### Calculated density and volume per atom for crystals of space group P6_3/mmc

In this experiment 9 crystals of space group P6_3/mmc were calculated with revPBE+D3(BJ) in VASP 6.6.1, and their density and volume per atom are set out below. The column of mean atomic mass derives from the formula alone, not from the calculations.

| crystal | mean atomic mass (u) | density (g/cm³) | volume per atom (Å³) |
|---|---|---|---|
| Mg | 24 | 1.90 | 21.2 |
| Si | 28 | 2.38 | 19.6 |
| GaSe | 74 | 5.14 | 24.0 |
| MoS2 | 53 | 5.36 | 16.5 |
| MoSe2 | 85 | 7.41 | 19.0 |
| WS2 | 83 | 8.23 | 16.7 |
| MoTe2 | 117 | 8.40 | 23.1 |
| Co | 59 | 9.35 | 10.5 |
| Re | 186 | 21.30 | 14.5 |

The mean atomic mass and the density broadly go together: crystals whose mean atomic mass is higher mostly have a higher density. An exception is MoSe2: its mean atomic mass is higher than that of Co (85 u against 59 u), yet its density is lower (7.41 g/cm³ against 9.35 g/cm³). The lower density of MoSe2 compared with Co, despite its heavier atoms, is explained by the volume per atom: 19.0 Å³ for MoSe2 against 10.5 Å³ for Co. No crystal in the table exceeds Re in density (21.30 g/cm³), and none falls below Mg (1.90 g/cm³). Down the group the density rises at each step: MoS2 5.36 g/cm³, MoSe2 7.41 g/cm³, MoTe2 8.40 g/cm³.